**Calculated density and elastic constant C13 for crystals of space group P3m1 that contain oxygen**

We ran MACE-MPA-0 calculations in MACE 0.3.16 for 8 crystals of space group P3m1 that contain oxygen, and the table shows the resulting density and elastic constant C13.

| crystal | density (g/cm³) | C13 (GPa) |
|---|---|---|
| LaYSc2O6 | 5.2 | 99.1 |
| Lu2YSc3O9 | 6.5 | 108.1 |
| Zn2GeO3 | 5.0 | 45.2 |
| HfTa3C2O2 | 13.9 | 155.4 |
| CdCu7O8 | 5.9 | 97.3 |
| LaErO3 | 7.8 | 77.6 |
| MgZn3Cd2O6 | 5.4 | 82.9 |
| Mg3ZnO4 | 3.4 | 75.4 |

Among the crystals in the table, HfTa3C2O2 has the highest density at 13.9 g/cm³, and Mg3ZnO4 has the lowest at 3.4 g/cm³. On the whole, density and elastic constant C13 rise together here: a higher density usually comes with a higher elastic constant C13. One exception is LaErO3. Its density is higher than that of LaYSc2O6 (7.8 g/cm³ against 5.2 g/cm³), yet its elastic constant C13 is lower (77.6 GPa against 99.1 GPa). The mean density is 4.6 g/cm³ for the 3 crystals that contain zinc and 7.9 g/cm³ for all the others.